Computed density and elastic constant C44 in crystals of three elements

The table lists the density and elastic constant C44 of 9 crystals of three elements, calculated with MACE-MPA-0 in MACE 0.3.16. Unlike the other columns, the mean atomic mass is not calculated but taken from the formula of each crystal.

```
crystal    structure  density (g/cm³)  mean atomic mass (u)  C44 (GPa)
MnCoRh6        P-6m2           11.081                 91.42      74.15
Hf3NbO8       P4/mmm            9.672                 63.03      51.62
AlCoAg2      Heusler            8.234                 75.41      85.23
AlNiRh          P3m1            8.007                 62.86      66.05
AlIn3O6           R3            6.522                 46.74      71.91
Si2Ge5Sn3        R3m            4.971                 77.54      21.95
Si8SnC           R3m            2.982                 35.54      26.16
Ca2FeH6        Fm-3m            2.790                 15.78      41.02
Na6GeSe        P-6m2            2.215                 36.19       6.65
```

There is a tendency for a higher density to go with a higher elastic constant C44. Hf3NbO8 and AlIn3O6 go against this tendency. The density of Hf3NbO8 is higher (9.672 g/cm³ against 6.522 g/cm³), while its elastic constant C44 is lower: 51.62 GPa against 71.91 GPa. Of the crystals in the table, AlCoAg2 has the highest elastic constant C44 at 85.23 GPa, and Na6GeSe has the lowest, at 6.65 GPa. The 3 crystals that contain aluminium have a mean elastic constant C44 of 74.40 GPa, compared with 36.93 GPa for the others.